Table of mean nearest-neighbour distance, formation energy and density: crystals that contain titanium

For this sheet I ran HSE06 calculations in the unnamed code on 15 crystals that contain titanium. The table gives the resulting mean nearest-neighbour distance, formation energy and density.

| crystal | structure | mean nearest-neighbour distance (Å) | formation energy (eV/atom) | density (g/cm³) |
|---|---|---|---|---|
| Ti2SiGeO8 | I-4m2 | 1.7225 | −2.5914 | 4.50 |
| Ti3GeN4O2 | P1 | 1.8115 | −1.5959 | 3.21 |
| TiVO4 | Pnc2 | 1.8682 | −2.8576 | 4.59 |
| TiZnO3 | R3c | 1.8836 | −2.5096 | 5.23 |
| Ti2RuMoN2 | Imm2 | 2.0595 | −0.8534 | 7.80 |
| TiMoCN | P4mm | 2.1092 | −0.7096 | 7.20 |
| Ba3ZrTi2O9 | P-3m1 | 2.1568 | −3.2902 | 6.21 |
| Ti2TaC3 | Immm | 2.1633 | −0.9960 | 8.37 |
| Ba3Zr2TiO9 | P-3m1 | 2.1996 | −3.3550 | 6.24 |
| ZrHfTiAlN | Pmma | 2.3111 | −1.0374 | 7.49 |
| TiCu4Ag | F-43m | 2.5669 | 0.0211 | 8.41 |
| Ti3Ta3SiGe2 | P-62m | 2.5815 | −0.6321 | 9.95 |
| Ti2Co3PtIr2 | C2/m | 2.6096 | −0.3439 | 13.69 |
| Ti6Ta | I4/mmm | 2.7766 | 0.1701 | 6.36 |
| TiAu8 | I4/mmm | 2.8416 | −0.0757 | 17.23 |

In this table TiAu8 has the highest density, 17.23 g/cm³, and Ti3GeN4O2 the lowest, 3.21 g/cm³. In most cases, the crystal with the larger mean nearest-neighbour distance also has the higher density.

I note an exception in Ba3Zr2TiO9 and Ti2RuMoN2: Ba3Zr2TiO9 has the larger mean nearest-neighbour distance (2.1996 Å, against 2.0595 Å for Ti2RuMoN2), while its density of 6.24 g/cm³ is lower than the 7.80 g/cm³ of Ti2RuMoN2. Comparing Ti6Ta with Ti2TaC3 gives another exception: although Ti6Ta has the larger mean nearest-neighbour distance, 2.7766 Å against 2.1633 Å, its density (6.36 g/cm³) is lower than that of Ti2TaC3 (8.37 g/cm³). The mean density is 5.00 g/cm³ among the 6 crystals that contain oxygen and 9.61 g/cm³ among the others.